## Results for films with (001) faces: mean nearest-neighbour distance and electron affinity

For 7 films with (001) faces, the mean nearest-neighbour distance and electron affinity were calculated with PBE using Quantum ESPRESSO, and the results are collected in the table below.

```
crystal	crystal structure	film	mean nearest-neighbour distance (Å)	electron affinity (eV)
ZrHfO4(001)	P2_1/c	8.1 Å	2.0260	3.0
ScN(001)	rock salt	11.3 Å	2.2038	3.5
ZnAs(001)	Pbca	11.5 Å	2.4505	4.1
Mg2ZnO3(001)	Immm	9.1 Å	2.0491	3.1
ZrO2(001)	P2_1/c	10.6 Å	2.0122	3.2
PdSbTe(001)	P2_13	6.6 Å	2.6769	4.6
Sc2InN3(001)	–	14 Å, In at the surface	2.2485	3.8
```

Of the crystals listed, PdSbTe(001) has the largest electron affinity (4.6 eV) and ZrHfO4(001) the smallest (3.0 eV). As a rule, though not in every case, the electron affinity is larger where the mean nearest-neighbour distance is larger. For ZrHfO4(001) and ZrO2(001) the pattern is reversed: ZrHfO4(001) has the larger mean nearest-neighbour distance (2.0260 Å vs 2.0122 Å) but the smaller electron affinity (3.0 eV vs 3.2 eV). The mean electron affinity is 3.1 eV among the 3 crystals that contain oxygen and 4.0 eV among the rest.